The table lists lattice parameter a, maximum zone-centre phonon frequency without LO shift and band gap for 9 crystals of space group P6_3mc that contain carbon, calculated with PBE in VASP. Unlike the other quantities, the mean atomic mass requires no calculation of the crystal. It is fixed by the formula.

```
crystal  mean atomic mass (u)  a (Å)  max. phonon at Γ, no LO shift (cm⁻¹)  band gap (eV)
SiC3                     16.0   2.83                               1121.19           2.01
TiSi2C3                  23.3   3.16                                840.05           1.14
ZrSi2C3                  30.6   3.23                                843.69           0.65
HfSi2C3                  45.1   3.23                                854.05           0.97
Ge3C                     57.5   3.66                                599.12           0.00
TaSiC2                   58.3   3.22                                714.60           0.00
WSiC2                    59.0   3.11                                760.14           0.00
NbTlC2                   80.3   3.61                                752.95           0.27
TaC                      96.5   3.43                                644.93           0.00
```

Series with one element varied down a group: TiSi2C3 1.14 eV, ZrSi2C3 0.65 eV, HfSi2C3 0.97 eV. The band gap is not monotonic in this series. The data show a tendency for a higher maximum zone-centre phonon frequency without LO shift to go with a larger band gap. ZrSi2C3 and TiSi2C3 deviate from this tendency. ZrSi2C3 has the higher maximum zone-centre phonon frequency without LO shift of the two (843.69 cm⁻¹ against 840.05 cm⁻¹), yet its band gap is smaller than that of TiSi2C3 (0.65 eV against 1.14 eV). Averaged over the 6 crystals that contain silicon, the band gap is 0.79 eV. Averaged over the rest, it is 0.09 eV. As is usual for PBE, the calculated band gaps are expected to be smaller than measured ones.